For 6 crystals that contain vanadium, the density and volume per atom were calculated with SevenNet-0 using SevenNet 0.13.0. The values are given below. The column with the mean atomic mass is derived from the formula, not from the calculated results.

```
crystal,structure,density (g/cm³),volume per atom (Å³),mean atomic mass (u)
Ta3VC4,R-3m,12.42,10.7,80
HfV2,cubic Laves,9.51,16.3,93
HfTaNbVC4,R3m,10.35,11.1,69
HfVN2,P-6m2,10.43,10.2,64
ZrVF6,Fm-3m,2.99,17.8,32
BiVO4,I4_1/amd,6.02,14.9,54
```

The largest volume per atom in the table is found for ZrVF6 (17.8 Å³), and the smallest volume per atom for HfVN2 (10.2 Å³). Density and volume per atom run roughly against each other: the crystals with a higher density mostly have a smaller volume per atom. A counterexample is given by Ta3VC4 and HfVN2. Although Ta3VC4 has the higher density (12.42 g/cm³ against 10.43 g/cm³), a larger volume per atom is obtained for it (10.7 Å³ against 10.2 Å³). The higher density of Ta3VC4 compared with HfVN2 is due to its heavier atoms (80 u on average, against 64 u). This outweighs the larger volume per atom of Ta3VC4, because density is mean atomic mass over volume per atom.